## Calculated band gap and effective electron mass for crystals of four elements

The values of band gap and effective electron mass shown here for 16 crystals of four elements were obtained from calculations with r2SCAN, run in the unnamed plane-wave code. All crystals were first relaxed with LDA, and the calculations were then performed on the relaxed structures. The mean atomic mass depends only on the formula of a crystal and is therefore not part of the calculated results.

```json
[
  {"crystal": "Mg3Hg2Te3S2 (Cm)", "band gap (eV)": 1.11, "electron mass (mₑ)": 0.176, "mean atomic mass (u)": 92.1},
  {"crystal": "ZnIn2SiO6 (I4/m)", "band gap (eV)": 1.35, "electron mass (mₑ)": 0.280, "mean atomic mass (u)": 41.9},
  {"crystal": "Ga2In3As2P3 (Imm2)", "band gap (eV)": 1.02, "electron mass (mₑ)": 0.082, "mean atomic mass (u)": 72.7},
  {"crystal": "LaNb2AlO8 (C2)", "band gap (eV)": 3.60, "electron mass (mₑ)": 1.089, "mean atomic mass (u)": 40.0},
  {"crystal": "RbVCrO6 (Imma)", "band gap (eV)": 0.85, "electron mass (mₑ)": 0.499, "mean atomic mass (u)": 31.6},
  {"crystal": "Ga2In2N3F3 (R3)", "band gap (eV)": 1.21, "electron mass (mₑ)": 0.207, "mean atomic mass (u)": 46.8},
  {"crystal": "Y2ScGaN4 (R-3m)", "band gap (eV)": 0.93, "electron mass (mₑ)": 0.331, "mean atomic mass (u)": 43.6},
  {"crystal": "ZnCd2Te2Se (Imm2)", "band gap (eV)": 1.26, "electron mass (mₑ)": 0.108, "mean atomic mass (u)": 104.1},
  {"crystal": "Ga2BSbP2 (P1)", "band gap (eV)": 0.54, "electron mass (mₑ)": 0.270, "mean atomic mass (u)": 55.7},
  {"crystal": "ScAlGa2O6 (Cm)", "band gap (eV)": 4.23, "electron mass (mₑ)": 0.398, "mean atomic mass (u)": 30.7},
  {"crystal": "Zn3BeCd4Te8 (Pm)", "band gap (eV)": 1.69, "electron mass (mₑ)": 0.143, "mean atomic mass (u)": 104.7},
  {"crystal": "Be2Cd2HgTe5 (R3m)", "band gap (eV)": 1.07, "electron mass (mₑ)": 0.125, "mean atomic mass (u)": 108.1},
  {"crystal": "MgIn2SiO6 (I4/m)", "band gap (eV)": 1.47, "electron mass (mₑ)": 0.256, "mean atomic mass (u)": 37.8},
  {"crystal": "LaScNb2O8 (C2)", "band gap (eV)": 3.76, "electron mass (mₑ)": 1.438, "mean atomic mass (u)": 41.5},
  {"crystal": "In2CdSiO6 (I4/m)", "band gap (eV)": 0.63, "electron mass (mₑ)": 0.310, "mean atomic mass (u)": 46.6},
  {"crystal": "InBiSO2 (I4mm)", "band gap (eV)": 0.72, "electron mass (mₑ)": 0.682, "mean atomic mass (u)": 77.6}
]
```

In most pairs of crystals, the one with the larger effective electron mass has the lower mean atomic mass. The comparison of InBiSO2 with MgIn2SiO6 runs against the tendency: the effective electron mass of InBiSO2 is larger (0.682 mₑ against 0.256 mₑ), whereas its mean atomic mass is higher (77.6 u against 37.8 u). The effective electron mass ranges from 0.082 mₑ for Ga2In3As2P3 to 1.438 mₑ for LaScNb2O8.